Oxygen vacancies in crystals that contain oxygen compared by outward shift of the neighbours and maximum shift of a host atom

This table holds 19 oxygen vacancies in crystals that contain oxygen. Each row gives the outward shift of the neighbours and maximum shift of a host atom, calculated with MACE-MPA-0+D3(BJ) in MACE.

```
crystal	crystal structure	defect	mean outward shift of neighbours (Å)	max. shift of a host atom (Å)
CdH2O2	P-3m1	O vacancy, −1.6% biaxial strain in the (0001) plane, cell of 44 atoms	-1.163	1.163
TiSnPb2O6	Amm2	O vacancy (site 5 of 5), cell of 29 atoms	-0.353	0.693
LiBO2	P2_1/c	O vacancy (3-fold site), cell of 31 atoms	-0.309	0.664
MgZnSi2O6	R3	O vacancy (next to 2 Si and 1 Zn), cell of 39 atoms	-0.117	0.613
SiO2	C2	O vacancy (site 3 of 5), cell of 23 atoms	-0.223	0.486
Ta2NbSbO10	Cm	O vacancy (site 1 of 8), cell of 27 atoms	-0.008	0.474
Zn3AlInO6	R3m	O vacancy (site 6 of 6), cell of 32 atoms	-0.170	0.396
SiGeO4	P-42_1m	O vacancy (next to 1 Ge and 2 Si), cell of 23 atoms	0.026	0.371
CuScO2	P6_3/mmc	O vacancy, cell of 31 atoms	-0.308	0.308
MgI2O6	P3	O vacancy (next to 1 I and 1 Mg), cell of 26 atoms	0.063	0.297
Ti2SO	Imm2	O vacancy, cell of 31 atoms	0.171	0.294
K2NaNb3O9	P3m1	O vacancy (site 3 of 3), cell of 29 atoms	0.232	0.287
In2O3	R-3c	O vacancy, cell of 29 atoms	-0.079	0.250
MgZn3O4	P3m1	O vacancy (site 1 of 4), cell of 31 atoms	-0.185	0.244
Al5HO8	P6_3mc	O vacancy (site 2 of 4), cell of 27 atoms	-0.044	0.235
ZrTi2Pb3O9	Pmm2	O vacancy (site 6 of 6), cell of 29 atoms	0.234	0.234
SnO2	Cmmm	O vacancy (site 2 of 2), −2.4% biaxial strain in the (110) plane, cell of 23 atoms	-0.069	0.167
TaAlPb2O6	Pmm2	O vacancy (site 4 of 5), cell of 39 atoms	0.114	0.115
Ba2NbAlO6	P4/mmm	O vacancy (next to 2 Nb), cell of 29 atoms	0.064	0.107
```

Crystals with a larger maximum shift of a host atom mostly have a smaller outward shift of the neighbours. An exception is the O vacancy in Ta2NbSbO10 against the O vacancy in MgZn3O4: the O vacancy in Ta2NbSbO10 has the larger maximum shift of a host atom of the two (0.474 Å against 0.244 Å), yet its outward shift of the neighbours of -0.008 Å is larger than that of the O vacancy in MgZn3O4 (-0.185 Å). Another exception comes from the O vacancy in Ti2SO and the O vacancy in SnO2. The maximum shift of a host atom of the O vacancy in Ti2SO is 0.294 Å, and that of the O vacancy in SnO2 is 0.167 Å. So the O vacancy in Ti2SO has the larger maximum shift of a host atom. Still, its outward shift of the neighbours of 0.171 Å is larger than the -0.069 Å of the O vacancy in SnO2.